### Point defects in crystals that contain platinum and their calculated density of states near the Fermi level and defect formation energy

For 15 point defects in crystals that contain platinum, the table reports density of states near the Fermi level and defect formation energy as obtained from calculations with r2SCAN. These calculations were carried out in VASP 6.6.1.

\begin{tabular}{lrrrr}
\hline
crystal & crystal structure & defect & DOS within 0.4 eV of the Fermi level (states/eV per atom) & defect formation energy (eV) \\
\hline
PtBi2 & P31m & Bi vacancy (site 3 of 3), cell of 26 atoms & 0.42 & 0.90 \\
Hf2PtIrSi2 & Pmc2\_1 & Si-on-Ir antisite, cell of 24 atoms & 0.36 & 2.27 \\
Ti3PtSi4 & Pm & Ti vacancy (site 2 of 3), cell of 31 atoms & 0.53 & 1.88 \\
PtRu3 & Imm2 & Ru-on-Pt antisite, cell of 36 atoms & 1.02 & -0.25 \\
CuPt & R-3m & Pt-on-Cu antisite, cell of 32 atoms & 0.53 & -0.01 \\
TiPt7Si8 & Pm & Si vacancy (site 2 of 8), cell of 31 atoms & 0.32 & 0.92 \\
TiPt & Pmma & Ti-on-Pt antisite, cell of 32 atoms & 0.86 & 0.01 \\
PtRu2 & R32 & Pt vacancy, cell of 23 atoms & 1.06 & 1.73 \\
LaPt3Si & P4mm & La vacancy, cell of 29 atoms & 0.38 & 4.57 \\
Al8CuPtW2 & P4/mmm & Pt-on-Al antisite, cell of 24 atoms & 0.32 & 1.02 \\
Pt3IrSi4 & Pm & Si vacancy (site 4 of 4), cell of 31 atoms & 0.22 & 1.67 \\
Al4CuPt & I422 & Al-on-Cu antisite, cell of 24 atoms & 0.34 & 0.43 \\
Zn3Al2Pt3 & Pm & Pt vacancy (site 2 of 3), cell of 31 atoms & 0.27 & 1.70 \\
Al6Cu3Pt & P3m1 & Cu vacancy (site 2 of 3), cell of 29 atoms & 0.23 & 0.51 \\
Pd2PtIrSi4 & Pm & O interstitial, cell of 33 atoms & 0.19 & -1.15 \\
\hline
\end{tabular}

No systematic trend links the density of states near the Fermi level to the defect formation energy in this set. Only neutral defects are treated. The reference for the exchanged atoms is the pure elements.